Table of volume per atom and density for crystals that contain arsenic

Using Quantum ESPRESSO 7.5 with rVV10, the volume per atom and density were calculated for 9 crystals that contain arsenic. The table shows the results. The mean atomic mass follows from the chemical formula alone and did not need any calculation.

```
crystal     structure  volume per atom (Å³)  density (g/cm³)  mean atomic mass (u)
B2AsN           P-4m2                   9.9              4.6                    28
B2AsN           P-3m1                  12.0              3.8                    28
PbAs2Te2O2       R-3m                  21.8              7.0                    92
Al2AsP           P3m1                  22.4              3.0                    40
GaAsP2S6           R3                  23.2              2.9                    40
AlAs         wurtzite                  23.9              3.5                    51
LiAsBr4          R-3m                  25.3              4.4                    67
Sn2AsBr          Amm2                  29.2              5.6                    98
LaAs        rock salt                  30.1              5.9                   107
```

The volume per atom ranges from 9.9 Å³ for B2AsN (P-4m2) to 30.1 Å³ for LaAs. In most cases, a crystal with a higher mean atomic mass also has a larger volume per atom. Compare PbAs2Te2O2 with GaAsP2S6. The mean atomic mass of PbAs2Te2O2 is higher (92 u against 40 u), while its volume per atom is smaller (21.8 Å³ against 23.2 Å³).